The following table gathers the density of states near the Fermi level and work function of 12 sheets that contain tantalum. All values come from calculations with r2SCAN+rVV10, carried out in VASP. Before these calculations were made, the crystal structures had been relaxed with a different method, PBE+D3(BJ).

```
crystal             form  DOS within 0.2 eV of the Fermi level (states/eV per atom)  work function (eV)
TaSn3Se8        2 layers                                                       0.15               5.378
Zr3TaSe8    single layer                                                       0.30               5.127
Hf2TaSe4S2  single layer                                                       0.30               5.094
Ta2ReMoS8   single layer                                                       0.32               5.611
HfTaSe4         3 layers                                                       0.35               4.917
TaMoS4      single layer                                                       0.40               6.088
TaS2            5 layers                                                       0.46               5.177
TaWSe4          3 layers                                                       0.49               5.539
HfTaTe2S2       2 layers                                                       0.50               4.741
TiTaTe2S2       2 layers                                                       0.54               4.792
TaTe2           2 layers                                                       0.57               4.561
TaSe2           2 layers                                                       0.77               5.572
```

Of the crystals in the table, TaMoS4 has the largest work function, 6.088 eV, and TaTe2 the smallest, 4.561 eV. The work function does not appear to follow the density of states near the Fermi level in any clear way across this table.